The table below lists the substitution energy and distance to the site's neighbours of 10 point defects in crystals that contain titanium. All values were calculated with MACE-MPA-0 in MACE.

| crystal | crystal structure | defect | substitution energy (eV) | mean distance to neighbours (Å) |
|---|---|---|---|---|
| TiNbSiGe | Cm | Ta-doped, cell of 32 atoms | 0.6 | 2.89 |
| TiPtTe2Se2 | – | Sb-doped, sheet, cell of 24 atoms | 1.1 | 2.88 |
| ZrTiSi4 | Amm2 | Ge-doped, cell of 30 atoms | 0.2 | 2.78 |
| TiCoSi | P-62m | Fe-doped, cell of 27 atoms | 0.1 | 2.63 |
| TiNiSi | Pnma | Al-doped, cell of 24 atoms | 1.4 | 2.55 |
| Hf4TiC5 | R-3m | Sc-doped, cell of 30 atoms | 1.1 | 2.34 |
| Ti2C | R-3m | P-doped, cell of 36 atoms | 0.6 | 2.31 |
| ZrTiN2 | R-3m | Fe-doped, cell of 28 atoms | 3.7 | 2.22 |
| Ti6AlSiC4 | P-6m2 | B-doped, cell of 48 atoms | 1.5 | 2.19 |
| Ti2CN | P4/mmm | W-doped, cell of 32 atoms | 1.8 | 2.14 |

As a rule, crystals with a larger distance to the site's neighbours have a lower substitution energy, though the rule does not hold in every case. We can see an exception when we compare Ta-doped TiNbSiGe with Fe-doped TiCoSi. Ta-doped TiNbSiGe has the larger distance to the site's neighbours (2.89 Å against 2.63 Å), and yet its substitution energy of 0.6 eV is higher than the 0.1 eV of Fe-doped TiCoSi. We find another exception in Sb-doped TiPtTe2Se2 and P-doped Ti2C. Although the distance to the site's neighbours is larger for Sb-doped TiPtTe2Se2 (2.88 Å) than for P-doped Ti2C (2.31 Å), the substitution energy of Sb-doped TiPtTe2Se2, 1.1 eV, is higher than that of P-doped Ti2C, which is 0.6 eV. Taking the mean substitution energy over the 5 crystals that contain silicon gives 0.8 eV. For the remaining crystals, the mean is 1.7 eV. Among these crystals, the substitution energy is highest for Fe-doped ZrTiN2, where it reaches 3.7 eV. It is lowest for Fe-doped TiCoSi, at 0.1 eV. For these defects, which are all neutral, the energies are based on exchanging atoms with the pure elements.